The ionisation energy and mean nearest-neighbour distance of films that contain titanium, as calculated

Here are 10 films that contain titanium with their ionisation energy and mean nearest-neighbour distance, calculated with PBE using the unnamed plane-wave code.

| crystal | crystal structure | film | ionisation energy (eV) | mean nearest-neighbour distance (Å) |
|---|---|---|---|---|
| HfTiNi2Sn2(110) | Pmn2_1 | 11.5 Å | 4.1 | 2.542 |
| TiS2(110) | Pca2_1 | 12.7 Å | 5.5 | 2.358 |
| SrZrTiPbO6(100) | I-4 | 8.6 Å | 5.8 | 2.061 |
| Sr2TiSnO6(100) | I4/m | 5.6 Å | 5.4 | 2.022 |
| ZrTiN2O(010) | Cc | 5.4 Å | 5.7 | 1.950 |
| ZrTi3O8(010) | Cmmm | 10.0 Å | 7.1 | 1.924 |
| HfTiO4(100) | C2/m | 18.3 Å | 5.7 | 1.913 |
| Mg2TiSnO6(0001) | – | 9 Å, Sn at the surface | 5.7 | 1.909 |
| TiO2(010) | Pbca | 9.3 Å | 7.9 | 1.845 |
| TiWO5(100) | Pmn2_1 | 9.5 Å | 6.6 | 1.786 |

Where the mean nearest-neighbour distance is larger, the ionisation energy tends to be lower. SrZrTiPbO6(100) doesn't follow this. Its mean nearest-neighbour distance is larger than that of ZrTiN2O(010) (2.061 Å against 1.950 Å), yet its ionisation energy, 5.8 eV, is higher than the 5.7 eV of ZrTiN2O(010). HfTiNi2Sn2(110) has the largest mean nearest-neighbour distance in the table, at 2.542 Å, and TiWO5(100) the smallest, at 1.786 Å.